## Crystals of two elements and their calculated transverse speed of sound, Poisson's ratio and minimum optical phonon frequency

Calculations with PET-OMat-S in UPET supply the transverse speed of sound, Poisson's ratio and minimum optical phonon frequency of the 12 crystals of two elements shown below.

```
crystal               transverse speed of sound (km/s)  Poisson's ratio  min. optical phonon at Γ (cm⁻¹)
OsO3 (ReO3 type)                                   4.0            0.275                              321
NiRu (P4/mmm)                                      3.2            0.307                              180
Ni3Pd (P4/mmm)                                     2.8            0.324                              121
In2Cu (antifluorite)                               1.7            0.325                              112
Fe7Ni (C2/m)                                       3.0            0.276                               90
CrPt5 (Cmmm)                                       2.0            0.340                               89
Sr3As2 (R-3c)                                      2.0            0.296                               70
GaPd2 (P-62m)                                      2.0            0.368                               70
Al3Sn (Cmmm)                                       2.3            0.329                               53
Th2Zn (I4/mcm)                                     1.5            0.332                               44
FeAu7 (Fm-3m)                                      0.9            0.451                               37
Si5Pb3 (Pmm2)                                      1.4            0.397                               22
```

A tendency is apparent: the minimum optical phonon frequency is mostly higher in those crystals where the transverse speed of sound is higher. An exception is found in Al3Sn and In2Cu. The transverse speed of sound of Al3Sn is higher (2.3 km/s against 1.7 km/s), but its minimum optical phonon frequency, at 53 cm⁻¹, is lower than that of In2Cu, at 112 cm⁻¹. The minimum optical phonon frequency ranges from 22 cm⁻¹ for Si5Pb3 to 321 cm⁻¹ for OsO3.